The following values of mean nearest-neighbour distance and surface energy were computed for 14 films that contain arsenic. All calculations were performed with PET-OMat-S in UPET.

```
crystal,crystal structure,film,mean nearest-neighbour distance (Å),surface energy (J/m²)
CdSnAs2(110),I-42d,6.5 Å,2.636,0.46
Ca3Ag3SbAs2(10-10),P-62m,18.7 Å,2.842,0.80
In5Sb2AsP2(010),Cm,4.4 Å,2.605,0.34
Al4SbAsP2(11-20),R3m,10.1 Å,2.413,0.62
AlGaAsN(11-20),P3m1,8.8 Å,2.046,-0.10
ZrNi4As2(001),P4_2/mnm,9.3 Å,2.402,1.60
Ga3AlAs4(11-20),P3m1,4.0 Å,2.425,0.45
Ga3AsP2(010),Cm,17.5 Å,2.390,0.62
Ca2Y2As2C(11-20),P-6m2,4.2 Å,2.569,0.58
NbMoAs2(100),Imm2,5.0 Å,2.526,1.39
Li4NiPdAs4(100),C2/m,12.6 Å,2.546,0.25
AlAs(10-10),wurtzite,13.8 Å,2.452,0.63
InAs(010),rock salt,6.1 Å,2.814,0.50
Al2Ga3As3P2(11-20),R3m,6.0 Å,2.413,0.70
```

The mean nearest-neighbour distance ranges from 2.046 Å for AlGaAsN(11-20) to 2.842 Å for Ca3Ag3SbAs2(10-10). If the crystals are sorted by surface energy, the values of mean nearest-neighbour distance show no recognisable trend.